Calculated values of volume per atom and formation energy are tabulated for 10 crystals of space group I4/mmm. The method is optB88-vdW and the program SIESTA. The mean atomic mass is fixed by the formula and is not an output of the calculations.

<table>
<tr><th>crystal</th><th>mean atomic mass (u)</th><th>volume per atom (Å³)</th><th>formation energy (eV/atom)</th></tr>
<tr><td>K2MgCl4</td><td>34.90</td><td>26.80</td><td>−2.43</td></tr>
<tr><td>Na5In3O4</td><td>43.62</td><td>17.41</td><td>−1.17</td></tr>
<tr><td>Ta2O5</td><td>63.13</td><td>19.06</td><td>−2.96</td></tr>
<tr><td>Na5Au3O4</td><td>64.15</td><td>15.79</td><td>−1.09</td></tr>
<tr><td>ZrTa2C3</td><td>81.53</td><td>11.80</td><td>−0.86</td></tr>
<tr><td>NiCu2Pt</td><td>95.22</td><td>12.68</td><td>−0.05</td></tr>
<tr><td>BaMo2As2</td><td>95.81</td><td>22.52</td><td>−0.55</td></tr>
<tr><td>Bi2SeO2</td><td>105.79</td><td>19.64</td><td>−1.11</td></tr>
<tr><td>InAg3</td><td>109.61</td><td>19.00</td><td>−0.02</td></tr>
<tr><td>PdSn2</td><td>114.61</td><td>23.21</td><td>−0.23</td></tr>
</table>

In this table the volume per atom and the formation energy show no clear relation. The volume per atom ranges from 11.80 Å³ for ZrTa2C3 to 26.80 Å³ for K2MgCl4. Compare Ta2O5 and InAg3: the volume per atom is 19.06 Å³ and 19.00 Å³, practically the same, but the formation energy is −2.96 eV/atom and −0.02 eV/atom.